Crystals that contain sulfur, calculated band gaps

The band gaps below were calculated for 11 crystals that contain sulfur with r2SCAN, using GPAW. All crystal structures had first been relaxed with r2SCAN+D3(BJ). The column of mean atomic mass follows directly from each formula. Such calculations say nothing about whether every one of these crystals can be made, and some have been described only on paper.

| crystal | structure | mean atomic mass (u) | band gap (eV) |
|---|---|---|---|
| PdPtTeS | R3m | 115.3 | 0.000 |
| W3MoSe4S4 | Pm | 91.0 | 0.905 |
| ReMoSe2S2 | P-6m2 | 84.0 | 0.000 |
| Al2Ga6Te3Se3S2 | Pm | 72.3 | 1.240 |
| HfSnS4 | P3m1 | 70.9 | 1.497 |
| Ge4TeSe4S3 | P3m1 | 69.2 | 0.000 |
| Ga4Se3S | Cm | 68.5 | 1.559 |
| BaS2 | Cmmm | 67.2 | 1.286 |
| BaS2 | Cmce | 67.2 | 2.204 |
| TiTaSnS6 | P3m1 | 60.0 | 0.000 |
| AsS | zinc blende | 53.5 | 0.000 |

Mean atomic mass barely separates Ge4TeSe4S3 from Ga4Se3S (69.2 u, 68.5 u). Band gap does: 0.000 eV against 1.559 eV. The band gap does not follow the mean atomic mass in any clear way.